Ionisation energy, surface energy and band gap in a set of films that contain iodine

For this report, the ionisation energy, surface energy and band gap of 17 films that contain iodine were calculated with r2SCAN using GPAW 26.7.0, and the results are collected in the following table.

| crystal | crystal structure | film | ionisation energy (eV) | surface energy (J/m²) | band gap (eV) |
|---|---|---|---|---|---|
| Cs2TeI6(111) | Fm-3m | 20.1 Å | 6.0 | 0.06 | 1.70 |
| RbAuI3(100) | C2/m | 17.6 Å | 5.3 | 0.13 | 0.78 |
| CsI(001) | rock salt | 11.7 Å | 5.7 | 0.08 | 4.54 |
| Cs2PdI6(100) | I4/mmm | 13.3 Å | 6.2 | 0.13 | 0.71 |
| CsICl2(10-10) | R-3m | 3.6 Å | 6.9 | 0.11 | 3.22 |
| Cd2PI(11-20) | P3m1 | 8.7 Å | 5.5 | 0.26 | 1.68 |
| Rb2PtI6(111) | Fm-3m | 12.9 Å | 5.7 | 0.07 | 0.86 |
| Cu2HgI4(101) | I-42m | 16.2 Å | 5.4 | 0.11 | 1.14 |
| Li3ICl2(110) | I4/mmm | 11.0 Å | 6.7 | 0.04 | 5.55 |
| KIO3(11-20) | R3m | 12.3 Å | 6.2 | 0.18 | 3.44 |
| RbKIBr(110) | P4/mmm | 13.8 Å | 6.0 | 0.11 | 4.74 |
| LiI(110) | rock salt | 6.4 Å | 5.8 | 0.26 | 3.84 |
| CsTlICl(110) | P4mm | 13.7 Å | 5.2 | 0.09 | 3.41 |
| BiSeI(010) | Pnma | 8.5 Å | 6.1 | 0.25 | 2.21 |
| CaI2(001) | Pnnm | 4.5 Å | 7.1 | 0.19 | 4.69 |
| InI(100) | Cmcm | 7.1 Å | 5.4 | 0.18 | 1.97 |
| Cs2ZrI6(111) | Fm-3m | 6.7 Å | 6.0 | 0.06 | 2.34 |

In this table, the band gap and the surface energy do not seem to be related in any clear way. Among the 6 crystals that contain caesium, the surface energy averages 0.09 J/m², whereas the other crystals average 0.16 J/m². Cs2TeI6(111) and Cd2PI(11-20) have nearly the same band gap (1.70 eV and 1.68 eV), but their surface energy differs clearly, being 0.06 J/m² for Cs2TeI6(111) and 0.26 J/m² for Cd2PI(11-20).